# Computed work function and density of states near the Fermi level across a set of films with (10-10) faces

Using SIESTA, the work function and density of states near the Fermi level of the 10 films with (10-10) faces collected in this table were computed with LDA. Prior to computing the properties, each structure was relaxed with r2SCAN.

```
crystal	crystal structure	film	work function (eV)	DOS within 0.2 eV of the Fermi level (states/eV per atom)
BaMg2(10-10)	P6_3/mmc	5.7 Å	1.2	0.838
CaCdPb(10-10)	P-62m	20.0 Å	2.8	0.291
Sc2Al(10-10)	P6_3/mmc	16.8 Å	3.3	1.162
ZrOs2(10-10)	P6_3/mmc	13.4 Å	3.7	1.134
Hf2TiC3(10-10)	P-3m1	8.3 Å	3.7	0.550
HfTiN2(10-10)	P-3m1	8.9 Å	3.8	0.390
RhPb(10-10)	P6/mmm	16.4 Å	4.1	0.528
CoCuSn2(10-10)	P-3m1	10.3 Å	4.4	0.772
VMoN2(10-10)	P-3m1	7.2 Å	4.7	0.648
NiRuSi(10-10)	P-62m	17.3 Å	5.1	1.093
```

Here the density of states near the Fermi level and the work function appear to be largely unrelated.